## Point defects in crystals that contain yttrium, calculated outward shift of the neighbours and maximum shift of a host atom

The table below gives the outward shift of the neighbours and maximum shift of a host atom of 9 point defects in crystals that contain yttrium, which I calculated with r2SCAN in VASP.

```
crystal	crystal structure	defect	mean outward shift of neighbours (Å)	max. shift of a host atom (Å)
YMg	P-6m2	Mg-on-Y antisite (next to 12 Y), cell of 24 atoms	-0.033	0.1
Y3Pd4	R-3	Pd vacancy (site 1 of 3), cell of 27 atoms	-0.026	0.1
YCu5	P6/mmm	Cu vacancy (8-fold site), cell of 35 atoms	-0.021	0.0
Y5Pb3	P6_3/mcm	Pb vacancy, cell of 31 atoms	-0.010	0.1
YB2C2	P4/mbm	Y vacancy, cell of 29 atoms	0.018	0.1
Y2PF3	Cmmm	P vacancy, cell of 23 atoms	0.056	0.2
Y3InP4	Pm-3m	P vacancy (next to 6 Y), cell of 31 atoms	0.060	0.1
YSc4N5	C2/m	Sc vacancy (site 1 of 2), cell of 29 atoms	0.173	0.2
YBe2BrN2	P-6m2	N vacancy, cell of 23 atoms	0.408	0.4
```

As a rule, a larger outward shift of the neighbours goes with a larger maximum shift of a host atom in this table, with some exceptions. The Cu vacancy in YCu5 goes against this. Its outward shift of the neighbours is larger than that of the Mg-on-Y antisite in YMg (-0.021 Å against -0.033 Å), yet its maximum shift of a host atom is smaller (0.0 Å against 0.1 Å). The N vacancy in YBe2BrN2 has the largest outward shift of the neighbours in the table, at 0.408 Å, and the Mg-on-Y antisite in YMg the smallest, at -0.033 Å.